## Computed density of states near the Fermi level and maximum atomic spin moment, point defects in crystals that contain iridium

For 7 point defects in crystals that contain iridium, the density of states near the Fermi level and maximum atomic spin moment below were calculated with r2SCAN in VASP 6.6.1.

| crystal | crystal structure | defect | DOS within 0.4 eV of the Fermi level (states/eV per atom) | max. spin moment of an atom (μB) |
|---|---|---|---|---|
| Ir | hcp | 6.25% Mn | 1.09 | 3.7 |
| IrRu3 | P-3m1 | 12.5% Fe | 0.82 | 3.3 |
| Al4RhIr | P4/mmm | Mn-doped, cell of 24 atoms | 0.31 | 2.6 |
| CrIr3 | Cu3Au type | Mo-doped, cell of 32 atoms | 0.70 | 2.5 |
| TaCo4Ir | F-43m | Ta vacancy, cell of 23 atoms | 0.95 | 1.9 |
| Al3CoCuIr | P4mm | Ga-doped, cell of 24 atoms | 0.23 | 0.8 |
| CaIrO3 | Cmcm | N-doped, cell of 30 atoms | 0.30 | 0.7 |

- Where the maximum atomic spin moment is larger, the density of states near the Fermi level tends to be higher as well.
- Mn-doped Al4RhIr and the Ta vacancy in TaCo4Ir go against it. Although the maximum atomic spin moment of Mn-doped Al4RhIr (2.6 μB) is larger than that of the Ta vacancy in TaCo4Ir (1.9 μB), its density of states near the Fermi level (0.31 states/eV per atom) is lower than the 0.95 states/eV per atom of the Ta vacancy in TaCo4Ir.
- Ir with 6.25% Mn has the highest density of states near the Fermi level in the table, 1.09 states/eV per atom. Ga-doped Al3CoCuIr has the lowest density of states near the Fermi level, 0.23 states/eV per atom.